**Change in volume per atom and distance to the site's neighbours across a set of point defects in crystals that contain tungsten**

Using VASP with r2SCAN+rVV10, I calculated the change in volume per atom and distance to the site's neighbours of 11 point defects in crystals that contain tungsten, as listed below.

\begin{tabular}{lrrrr}
\hline
crystal & crystal structure & defect & change in volume (\%) & mean distance to neighbours (Å) \\
\hline
W2C & P-31m & S-doped, cell of 27 atoms & 3.0 & 2.3011 \\
WSe2 & P6\_3/mmc & 25\% Pt & 1.6 & 2.5374 \\
W2TeSe2S & P3m1 & 8.33\% Br & 0.3 & 2.6746 \\
TaWS4 & P-3m1 & Nb-doped, cell of 36 atoms & 0.0 & 2.4567 \\
W3Si4Ge2 & I4/mmm & 25\% Al & -0.1 & 2.6622 \\
WMoTe2Se2 & Pm & 25\% I & 6.2 & 2.8657 \\
WMoN2 & P6\_3/mmc & 12.5\% Sb & 2.2 & 2.2944 \\
WMo3Te7Se & P3m1 & 14.3\% Sb & -1.7 & 2.7727 \\
VCrWN3 & P3m1 & 16.7\% C & 0.2 & 2.1002 \\
WMoTe3S & P-3m1 & Bi-doped, cell of 36 atoms & 0.0 & 2.8643 \\
W3MoTe4Se4 & Pm & Sb-doped, cell of 24 atoms & 2.4 & 2.9388 \\
\hline
\end{tabular}

There was no clear trend between the change in volume per atom and the distance to the site's neighbours in this set. In terms of distance to the site's neighbours, Sb-doped W3MoTe4Se4 was at the top with 2.9388 Å and VCrWN3 with 16.7% C at the bottom with 2.1002 Å.